Listed below are 8 crystals of space group P-6m2 with their net spin moment per atom and formation energy, as calculated with PBE+D3(BJ) in GPAW.

| crystal | net moment per atom (μB) | formation energy (eV/atom) |
|---|---|---|
| TaV2MoS8 | 0.16 | -1.03 |
| NbV3Se4S4 | 0.22 | -0.89 |
| VReMo2S8 | 0.10 | -0.86 |
| V2ReWS8 | 0.12 | -0.85 |
| NbFeS4 | 0.24 | -0.78 |
| VMo2SnS8 | 0.07 | -0.74 |
| ReMo2SnS8 | 0.03 | -0.60 |
| ReSnTe2S2 | 0.06 | -0.09 |

Crystals with a higher formation energy tended to have a smaller net spin moment per atom. Compared with TaV2MoS8, NbFeS4 had a higher formation energy, -0.78 eV/atom against -1.03 eV/atom, but a larger net spin moment per atom, 0.24 μB against 0.16 μB, contrary to the tendency.